# Films that contain tin, calculated surface energy and mean nearest-neighbour distance

Set: 6 films that contain tin. Quantities: surface energy and mean nearest-neighbour distance. Source: PET-OMat-S calculations in UPET.

| crystal | crystal structure | film | surface energy (J/m²) | mean nearest-neighbour distance (Å) |
|---|---|---|---|---|
| SnPb4Se5(100) | I4/mmm | 8.6 Å | 0.220 | 2.88 |
| PdPtSn8(100) | C222 | 9.8 Å | 0.624 | 2.73 |
| SnPbSeS(11-20) | R3m | 4.3 Å | 0.133 | 2.69 |
| Ge2Sn3C(11-20) | P3m1 | 4.1 Å | 0.416 | 2.39 |
| SnO2(001) | rutile | 8.0 Å | 1.850 | 2.03 |
| GeSnC2(11-20) | R3m | 6.8 Å | 0.720 | 1.78 |

Top of the range in surface energy: SnO2(001), 1.850 J/m². Bottom: SnPbSeS(11-20), 0.133 J/m². In most cases, where the surface energy is higher, the mean nearest-neighbour distance is smaller. Not all pairs follow the trend. SnPb4Se5(100) has a higher surface energy than SnPbSeS(11-20) (0.220 J/m² vs. 0.133 J/m²). Its mean nearest-neighbour distance is larger, though: 2.88 Å vs. 2.69 Å.